Computed change in volume per atom, distance to the site's neighbours, maximum gap near the Fermi level and maximum atomic spin moment for a set of point defects in crystals that contain oxygen

The table lists the change in volume per atom, distance to the site's neighbours, maximum gap near the Fermi level and maximum atomic spin moment of 10 point defects in crystals that contain oxygen, all calculated with PBE in the unnamed code.

```
crystal        crystal structure                      defect  change in volume (%)  mean distance to neighbours (Å)  max. gap near the Fermi level (eV)  max. spin moment of an atom (μB)
SrWO4                   I4_1/amd                     12.5% V                 −0.57                             1.72                                 3.8                             0.205
Si2GeO6                       C2                     2.78% N                  0.40                             1.78                                 2.8                             0.542
SnO2                      P3_121                    16.7% Ga                −13.92                             1.88                                 0.7                             0.417
TiO2                        C2/m                     6.25% N                  0.86                             1.88                                 1.4                             0.523
AlGa2InO6                     Cm  Zn-doped, cell of 30 atoms                  0.74                             1.93                                 2.1                             0.187
CaSb2O6                    P-31m  Ge-doped, cell of 72 atoms                 −0.70                             1.93                                 2.6                             0.117
Fe2PbAs2H2O10               C2/m                    16.7% Pt                  0.80                             2.03                                 0.2                             3.718
Zn2SnO4                   spinel                     12.5% N                  0.31                             2.06                                 0.3                             0.448
KBa4Sb3O                    Fmmm  La-doped, cell of 36 atoms                 −1.36                             2.16                                 0.7                             0.061
ZrHfTi2O8                   Pmm2   P-doped, cell of 24 atoms                 15.42                             2.70                                 0.8                             0.453
```

The distance to the site's neighbours ranges from 1.72 Å for SrWO4 with 12.5% V to 2.70 Å for P-doped ZrHfTi2O8. As a rule, though not without exceptions, a larger distance to the site's neighbours goes with a smaller maximum gap near the Fermi level in this table. Compare P-doped ZrHfTi2O8 with Fe2PbAs2H2O10 with 16.7% Pt: a larger distance to the site's neighbours for P-doped ZrHfTi2O8 (2.70 Å against 2.03 Å) comes with a larger maximum gap near the Fermi level (0.8 eV against 0.2 eV). The trend also fails for Zn-doped AlGa2InO6 relative to SnO2 with 16.7% Ga. Although its distance to the site's neighbours is larger (1.93 Å versus 1.88 Å), Zn-doped AlGa2InO6 has a maximum gap near the Fermi level of 2.1 eV, which is larger than the 0.7 eV of SnO2 with 16.7% Ga.